# Films that contain arsenic: band gap, mean nearest-neighbour distance and surface energy

The table lists the band gap, mean nearest-neighbour distance and surface energy of 10 films that contain arsenic, calculated with PBEsol in VASP 6.6.1.

| crystal | crystal structure | film | band gap (eV) | mean nearest-neighbour distance (Å) | surface energy (J/m²) |
|---|---|---|---|---|---|
| B3SbAs2(010) | Imm2 | 20.9 Å | 0.00 | 2.0922 | 1.700 |
| NiAs(10-10) | NiAs type | 12.5 Å | 0.00 | 2.3753 | 1.025 |
| In5As4P(100) | I-4m2 | 6.4 Å | 0.36 | 2.6048 | 0.609 |
| Ga2InAs2P(100) | I-4m2 | 8.1 Å | 0.82 | 2.4308 | 0.648 |
| Ga2In3As5(11-20) | R3m | 8.4 Å | 0.97 | 2.5137 | 0.534 |
| Ga2InAsP2(010) | Cm | 8.0 Å | 1.13 | 2.3846 | 0.714 |
| Ga2AsN(010) | Cm | 10.7 Å | 1.30 | 2.0471 | 0.673 |
| AlGa3InAs5(010) | Imm2 | 4.1 Å | 1.31 | 2.4214 | 0.556 |
| Ga2InAs3(010) | Cmc2_1 | 3.5 Å | 1.60 | 2.4441 | 0.474 |
| Al2Ga3As5(100) | I-4m2 | 4.0 Å | 1.61 | 2.3988 | 0.609 |

A larger mean nearest-neighbour distance generally went together with a lower surface energy. NiAs(10-10) and Ga2AsN(010) did not follow this tendency. NiAs(10-10) had the larger mean nearest-neighbour distance of the two (2.3753 Å against 2.0471 Å), but its surface energy of 1.025 J/m² was higher than the 0.673 J/m² of Ga2AsN(010). Averaged over the 7 crystals that contain gallium, the surface energy was 0.601 J/m². For the remaining crystals the mean was 1.111 J/m².